## Maximum atomic spin moment and gap between filled and empty levels for point defects in crystals that contain nitrogen

This table holds calculated maximum atomic spin moment and gap between filled and empty levels for 9 point defects in crystals that contain nitrogen. The method was HSE06, and the program was VASP. The input structures had been relaxed with PBEsol first.

```
crystal  crystal structure                                      defect  max. spin moment of an atom (μB)  gap between filled and empty levels (eV)
NiCN2                 Cmcm                   P-doped, cell of 32 atoms                             1.553                                      1.73
GaInN2                P3m1  In vacancy (site 2 of 2), cell of 31 atoms                             0.558                                      0.75
Al3InN4                 Cm  Al vacancy (site 1 of 3), cell of 31 atoms                             0.531                                      0.80
GaAlN2                P3m1  Ga vacancy (site 2 of 2), cell of 31 atoms                             0.507                                      0.89
Si2GeN4               Imma                   C-doped, cell of 28 atoms                             0.321                                      0.00
Si5GeN8                 Pm                  In-doped, cell of 28 atoms                             0.288                                      0.00
Ge3N4               P6_3/m                  In-doped, cell of 28 atoms                             0.239                                      0.00
Al2PN                  R3m                 P vacancy, cell of 27 atoms                             0.135                                      0.59
Si3N4               P6_3/m   N vacancy (site 1 of 2), cell of 27 atoms                             0.109                                      0.00
```

A larger gap between filled and empty levels usually goes with a larger maximum atomic spin moment in this table. The trend fails for the P vacancy in Al2PN against C-doped Si2GeN4. Gap between filled and empty levels: 0.59 eV and 0.00 eV. Maximum atomic spin moment: 0.135 μB and 0.321 μB. The maximum atomic spin moment of the P vacancy in Al2PN is smaller despite the larger gap between filled and empty levels. The maximum atomic spin moment is largest for P-doped NiCN2 and smallest for the N vacancy in Si3N4. The two values are 1.553 μB and 0.109 μB.